For 12 crystals that contain hafnium, the mean nearest-neighbour distance and density given below were obtained from CHGNet 0.3.0 calculations performed in the chgnet package. The mean atomic mass is not a result of the calculations but follows directly from the chemical formula.

| crystal | structure | mean nearest-neighbour distance (Å) | mean atomic mass (u) | density (g/cm³) |
|---|---|---|---|---|
| Hf3SiO8 | C2/m | 1.92 | 57.63 | 8.4 |
| ZrHfTi2O8 | C2/m | 2.00 | 41.12 | 5.8 |
| Zr2HfTiO8 | Amm2 | 2.01 | 44.73 | 6.6 |
| HfSnO4 | P2_12_12 | 2.05 | 60.20 | 8.0 |
| ZrHf3O8 | P-42m | 2.06 | 62.89 | 9.1 |
| HfO2 | Pbca | 2.10 | 70.16 | 10.0 |
| HfVO4 | P4/mmm | 2.13 | 48.90 | 8.0 |
| MgHfO3 | cubic perovskite | 2.20 | 50.16 | 6.2 |
| SrHfO3 | cubic perovskite | 2.24 | 62.82 | 7.3 |
| ZrHfTi2Se8 | Pmm2 | 2.59 | 83.10 | 5.6 |
| HfGe2 | Cmcm | 2.66 | 107.92 | 9.8 |
| HfVSe4 | P4/mmm | 2.73 | 90.89 | 7.0 |

In most cases, the mean atomic mass is higher where the mean nearest-neighbour distance is larger. The tendency does not hold for HfVO4 relative to HfSnO4: with 2.13 Å against 2.05 Å, HfVO4 has the larger mean nearest-neighbour distance, but its mean atomic mass of 48.90 u is lower than that of HfSnO4, 60.20 u. Another exception is found in MgHfO3 relative to ZrHf3O8: the mean nearest-neighbour distance is larger for MgHfO3 (2.20 Å versus 2.06 Å), whereas the mean atomic mass is lower for MgHfO3 (50.16 u versus 62.89 u). The mean nearest-neighbour distance ranges from 1.92 Å for Hf3SiO8 to 2.73 Å for HfVSe4.